**Calculated band gap, density and volume per atom of crystals of two elements**

Below are 9 crystals of two elements. The band gap, density and volume per atom shown for them are HSE06+D3 results from VASP 6.6.1. Keep in mind that the mean atomic mass is not computed. It is fixed by the formula.

```json
[
  {"crystal": "TiS2", "structure": "CdI2 type", "mean atomic mass (u)": 37.3, "band gap (eV)": 0.56, "density (g/cm³)": 3.220, "volume per atom (Å³)": 19.25},
  {"crystal": "HfS3", "structure": "P2_1/m", "mean atomic mass (u)": 68.7, "band gap (eV)": 1.93, "density (g/cm³)": 5.542, "volume per atom (Å³)": 20.58},
  {"crystal": "ZrS2", "structure": "R-3m", "mean atomic mass (u)": 51.8, "band gap (eV)": 1.76, "density (g/cm³)": 3.621, "volume per atom (Å³)": 23.75},
  {"crystal": "C11F7", "structure": "C2/m", "mean atomic mass (u)": 14.7, "band gap (eV)": 3.09, "density (g/cm³)": 1.933, "volume per atom (Å³)": 12.65},
  {"crystal": "ZrS3", "structure": "P2_1/m", "mean atomic mass (u)": 46.9, "band gap (eV)": 1.98, "density (g/cm³)": 3.687, "volume per atom (Å³)": 21.10},
  {"crystal": "ZrSe3", "structure": "P2_1/m", "mean atomic mass (u)": 82.0, "band gap (eV)": 1.18, "density (g/cm³)": 5.625, "volume per atom (Å³)": 24.22},
  {"crystal": "TiS3", "structure": "P2_1/m", "mean atomic mass (u)": 36.0, "band gap (eV)": 1.05, "density (g/cm³)": 3.241, "volume per atom (Å³)": 18.45},
  {"crystal": "HfSe3", "structure": "P2_1/m", "mean atomic mass (u)": 103.9, "band gap (eV)": 1.09, "density (g/cm³)": 7.273, "volume per atom (Å³)": 23.71},
  {"crystal": "Sb2Se3", "structure": "Pnma", "mean atomic mass (u)": 96.1, "band gap (eV)": 1.42, "density (g/cm³)": 5.782, "volume per atom (Å³)": 27.59}
]
```

Sb2Se3 has the largest volume per atom here, 27.59 Å³. C11F7 has the smallest, 12.65 Å³. Put the volume per atom next to the mean atomic mass. Where the volume per atom is larger, the mean atomic mass is mostly higher as well. ZrSe3 and HfSe3 break the pattern. The volume per atom of ZrSe3 is larger: 24.22 Å³ against 23.71 Å³. But its mean atomic mass is lower: 82.0 u against 103.9 u.